Using the unnamed code with r2SCAN, mean nearest-neighbour distance and density were calculated for 8 crystals that contain platinum. The table gives the results. The column for mean atomic mass is taken from the formula of each crystal.

```json
[
  {"crystal": "CsRb3Pt2Cl12 (P-4m2)", "mean nearest-neighbour distance (Å)": 2.6066, "mean atomic mass (u)": 66.9, "density (g/cm³)": 3.9},
  {"crystal": "CuPtAsS2 (Cmc2_1)", "mean nearest-neighbour distance (Å)": 2.2896, "mean atomic mass (u)": 79.5, "density (g/cm³)": 7.5},
  {"crystal": "Co2PtO4 (Imma)", "mean nearest-neighbour distance (Å)": 1.9931, "mean atomic mass (u)": 53.8, "density (g/cm³)": 8.1},
  {"crystal": "Al8Ni2CuAgPt4 (Imm2)", "mean nearest-neighbour distance (Å)": 2.5627, "mean atomic mass (u)": 80.3, "density (g/cm³)": 9.7},
  {"crystal": "PtWSi (half-Heusler)", "mean nearest-neighbour distance (Å)": 2.5543, "mean atomic mass (u)": 135.7, "density (g/cm³)": 13.2},
  {"crystal": "MnPt (P4/mmm)", "mean nearest-neighbour distance (Å)": 2.7175, "mean atomic mass (u)": 125.0, "density (g/cm³)": 14.1},
  {"crystal": "AgPtW3Mo3 (Pmmm)", "mean nearest-neighbour distance (Å)": 2.7939, "mean atomic mass (u)": 142.8, "density (g/cm³)": 15.2},
  {"crystal": "NbPt8 (I4/mmm)", "mean nearest-neighbour distance (Å)": 2.7514, "mean atomic mass (u)": 183.7, "density (g/cm³)": 19.8}
]
```

A higher mean atomic mass tends to come with a larger mean nearest-neighbour distance in this set. PtWSi and CsRb3Pt2Cl12 go against this: PtWSi has the higher mean atomic mass (135.7 u against 66.9 u), yet its mean nearest-neighbour distance is smaller, 2.5543 Å against 2.6066 Å.